Table of substitution energy, distance to the site's neighbours, gap between filled and empty levels and maximum atomic spin moment for oxygen-doped crystals

For 9 oxygen-doped crystals, the substitution energy, distance to the site's neighbours, gap between filled and empty levels and maximum atomic spin moment given below were calculated with r2SCAN using the unnamed code.

```
crystal      crystal structure                                                              defect  substitution energy (eV)  mean distance to neighbours (Å)  gap between filled and empty levels (eV)  max. spin moment of an atom (μB)
Li4HN                   I4_1/a                                           O-doped, cell of 24 atoms                      -2.3                            2.054                                       0.0                              0.02
BN                           –                                    O-doped, sheet, cell of 32 atoms                       2.0                            1.495                                       0.0                              0.04
Ca3LiMgB3N6               R-3m                                           O-doped, cell of 28 atoms                      -1.5                            1.350                                       0.5                              0.07
KCSN                      Pbcm                                           O-doped, cell of 32 atoms                      -0.7                            1.223                                       1.8                              0.15
BC2N                    P222_1  O-doped, −0.8% biaxial strain in the (010) plane, cell of 32 atoms                       1.3                            1.719                                       0.0                              0.17
SrN6                      Fddd                                           O-doped, cell of 42 atoms                      -0.6                            1.315                                       1.8                              0.20
LiF                  rock salt                                           O-doped, cell of 54 atoms                       5.0                            2.023                                       0.0                              0.77
MgF2                    rutile                                           O-doped, cell of 24 atoms                       4.0                            2.035                                       2.6                              0.80
CaF2                  fluorite                                           O-doped, cell of 48 atoms                       5.0                            2.382                                       0.0                              0.84
```

Crystals with a larger maximum atomic spin moment generally have a higher substitution energy. O-doped KCSN departs from this: its maximum atomic spin moment is larger than that of O-doped BN (0.15 μB against 0.04 μB), yet its substitution energy is lower (-0.7 eV against 2.0 eV).

Defect energies are for neutral defects, with atoms exchanged with the pure elements.